I calculated the formation energy, density and mean nearest-neighbour distance of 10 crystals of space group P-6m2 with PBEsol in CP2K and list the results in the table below. I list the mean atomic mass for reference. It follows from the chemical formula rather than from the calculations.

```
crystal      formation energy (eV/atom)  density (g/cm³)  mean nearest-neighbour distance (Å)  mean atomic mass (u)
Ru3Ge2                            0.138            9.586                                 2.47                 89.69
RbIn6Ag4                         -0.087            7.676                                 2.94                109.62
Pt4GeSn                          -0.161           16.409                                 2.65                161.94
RbIn6Au4                         -0.273           10.193                                 2.91                142.02
La2AlGaNi8                       -0.400            8.011                                 2.51                 70.34
HfCo6Si3Ge3                      -0.453            8.665                                 2.38                 64.17
Y5AlAs6                          -1.029            4.438                                 2.77                 76.75
Y5AlP6                           -1.142            3.476                                 2.68                 54.78
ZnIn2SiO6                        -1.699            5.903                                 1.92                 41.91
Al2GaInO6                        -2.026            5.004                                 1.99                 33.45
```

Crystals with a higher formation energy tend to have a higher mean atomic mass as well. Compare Ru3Ge2 and Pt4GeSn. The formation energy of Ru3Ge2 is higher (0.138 eV/atom against -0.161 eV/atom), but its mean atomic mass is lower (89.69 u against 161.94 u), contrary to the tendency. The formation energy ranges from -2.026 eV/atom for Al2GaInO6 to 0.138 eV/atom for Ru3Ge2. The 3 crystals that contain germanium have a mean formation energy of -0.159 eV/atom, against -0.951 eV/atom for the rest.